**On the mean nearest-neighbour distance, minimum direct gap, effective electron mass and effective hole mass of single layers**

The table below lists the mean nearest-neighbour distance, minimum direct gap, effective electron mass and effective hole mass of 11 single layers, which I calculated with LAK in VASP 6.6.1.

\begin{tabular}{lrrrr}
\hline
crystal & mean nearest-neighbour distance (Å) & minimum direct gap (eV) & electron mass (mₑ) & hole mass (mₑ) \\
\hline
Bi2TeSeS & 2.944 & 1.559 & 0.13 & 0.29 \\
GeS2 & 2.247 & 2.336 & 0.31 & 0.76 \\
W3MoTe8 & 2.746 & 1.103 & 0.34 & 0.43 \\
W3MoS8 & 2.417 & 1.848 & 0.35 & 2.28 \\
W3MoSe8 & 2.546 & 1.574 & 0.37 & 0.46 \\
AlGaO3 & 1.829 & 2.908 & 0.40 & 4.87 \\
HfSe2 & 2.693 & 2.048 & 0.40 & 0.22 \\
AlInO3 & 1.979 & 2.090 & 0.48 & 4.93 \\
Sc2TeSeS & 2.681 & 1.794 & 1.07 & 0.22 \\
MgSn3O4 & 2.098 & 2.754 & 1.48 & 7.58 \\
CdSn3O4 & 2.185 & 1.412 & 2.75 & 5.20 \\
\hline
\end{tabular}

If we sort the table by minimum direct gap, W3MoTe8 comes at one end with 1.103 eV and AlGaO3 at the other with 2.908 eV. If I compare two crystals from the table, the one with the larger mean nearest-neighbour distance more often than not has the smaller minimum direct gap. I would point to HfSe2 and CdSn3O4 as a case that goes against this. Although HfSe2 has the larger mean nearest-neighbour distance (2.693 Å, compared with 2.185 Å), its minimum direct gap (2.048 eV) is larger than that of CdSn3O4 (1.412 eV). Splitting the table into the 3 crystals that contain tellurium and the rest, I find mean values of minimum direct gap of 1.485 eV and 2.121 eV.